Films that contain gallium: ionisation energy, mean nearest-neighbour distance and minimum direct gap

For 15 films that contain gallium, we calculated the ionisation energy, mean nearest-neighbour distance and minimum direct gap with PBE as implemented in VASP.

| crystal | crystal structure | film | ionisation energy (eV) | mean nearest-neighbour distance (Å) | minimum direct gap (eV) |
|---|---|---|---|---|---|
| AlGaIn2Sb4(010) | Cm | 9.1 Å | 4.6 | 2.7335 | 0.89 |
| AlGa2SbP2(100) | I-4m2 | 8.1 Å | 4.7 | 2.4151 | 0.81 |
| GaInSbAs(11-20) | R3m | 6.6 Å | 4.8 | 2.6117 | 0.46 |
| Ga2SbAs(11-20) | P3m1 | 10.6 Å | 4.8 | 2.5228 | 0.72 |
| GaAuAsP(11-20) | R3m | 5.8 Å | 5.0 | 2.3950 | 0.38 |
| AlGa4As5(11-20) | R3m | 6.1 Å | 5.1 | 2.4753 | 0.61 |
| Ga2In2AsP3(11-20) | R3m | 10.2 Å | 5.1 | 2.4424 | 1.09 |
| Al2Ga2InAs5(11-20) | R3m | 8.2 Å | 5.1 | 2.4853 | 1.26 |
| GaIn2N3(100) | Cmc2_1 | 15.6 Å | 5.2 | 2.0321 | 0.43 |
| AlGaPN(11-20) | P3m1 | 7.0 Å | 5.2 | 1.9949 | 1.46 |
| Al2GaIn2As5(11-20) | R3m | 4.2 Å | 5.3 | 2.4859 | 1.80 |
| GaIn2P3(100) | I-4m2 | 4.1 Å | 5.4 | 2.4233 | 1.50 |
| Al2Ga2AsP3(11-20) | R3m | 9.8 Å | 5.4 | 2.3737 | 1.35 |
| GaAlN2(11-20) | P3m1 | 9.5 Å | 5.8 | 1.8754 | 2.21 |
| Ga2Ge2O7(001) | C2/c | 9.3 Å | 7.4 | 1.7784 | 2.79 |

Across the table, the mean nearest-neighbour distance spans from 1.7784 Å for Ga2Ge2O7(001) up to 2.7335 Å for AlGaIn2Sb4(010). There is a tendency for the ionisation energy to be lower where the mean nearest-neighbour distance is larger. The tendency does not hold for Al2GaIn2As5(11-20) and GaAuAsP(11-20). Although Al2GaIn2As5(11-20) has a larger mean nearest-neighbour distance, 2.4859 Å compared with 2.3950 Å, its ionisation energy of 5.3 eV is higher than the 5.0 eV of GaAuAsP(11-20).